Calculated band gap and effective hole mass of crystals of three elements

Calculations with r2SCAN, carried out in VASP, provide the band gap and effective hole mass of the 6 crystals of three elements listed below. The mean atomic mass is included for reference. It is determined by the formula, not by the calculations.

```
crystal   structure  band gap (eV)  hole mass (mₑ)  mean atomic mass (u)
Si7GeSn2         Cm          0.472           0.174                  50.7
AlInAs2          Cm          1.131           0.210                  72.9
MgCd2Se3       P3m1          1.522           0.338                  81.0
Ga3TlS4        I422          0.698           0.617                  67.7
TiSnO3         I4/m          1.508           0.782                  42.9
Li2CrO4        Cmcm          2.543           1.932                  18.6
```

At 2.543 eV, the band gap of Li2CrO4 is the largest in this set. That of Si7GeSn2, at 0.472 eV, is the smallest. The data indicate that effective hole mass and band gap tend to increase together. A larger effective hole mass is mostly accompanied by a larger band gap. One exception is Ga3TlS4, compared with AlInAs2. Although the effective hole mass of Ga3TlS4 is larger (0.617 mₑ against 0.210 mₑ), its band gap (0.698 eV) is smaller than that of AlInAs2 (1.131 eV).